### Change in volume per atom, distance to the site's neighbours, maximum gap near the Fermi level and maximum atomic spin moment of point defects in crystals that contain zirconium

Here you find calculated change in volume per atom, distance to the site's neighbours, maximum gap near the Fermi level and maximum atomic spin moment for 7 point defects in crystals that contain zirconium. The method is LDA, and the program is VASP.

```
crystal,crystal structure,defect,change in volume (%),mean distance to neighbours (Å),max. gap near the Fermi level (eV),max. spin moment of an atom (μB)
Ba3ZrHf2O9,P4/mmm,"V-doped, cell of 30 atoms",-2.7,1.960,1.505,0.86
Zr3HfO8,Pmm2,"N-doped, cell of 24 atoms",0.6,2.422,2.773,0.42
ZrHfO4,P-4m2,6.25% N,0.6,2.421,3.047,0.40
ZrHfTi2O8,Cmm2,"Cl-doped, cell of 24 atoms",4.6,2.445,2.486,0.26
ZrO2,P2_1/c,"La-doped, cell of 24 atoms",4.4,2.354,3.715,0.13
ZrGeO4,I-4m2,"Sc-doped, cell of 30 atoms",-0.7,2.074,3.249,0.12
CaZrO3,P3m1,"Sc-doped, +2% biaxial strain in the (0001) plane, cell of 30 atoms",0.2,2.028,3.452,0.09
```

- As a rule, a larger distance to the site's neighbours comes with a larger change in volume per atom. There may be exceptions.
- Not all crystals follow it. N-doped Zr3HfO8 has a larger distance to the site's neighbours than La-doped ZrO2, 2.422 Å versus 2.354 Å. Its change in volume per atom, however, is smaller: 0.6 % versus 4.4 %.
- Of all crystals in the table, Cl-doped ZrHfTi2O8 has the largest distance to the site's neighbours (2.445 Å). V-doped Ba3ZrHf2O9 has the smallest distance to the site's neighbours (1.960 Å).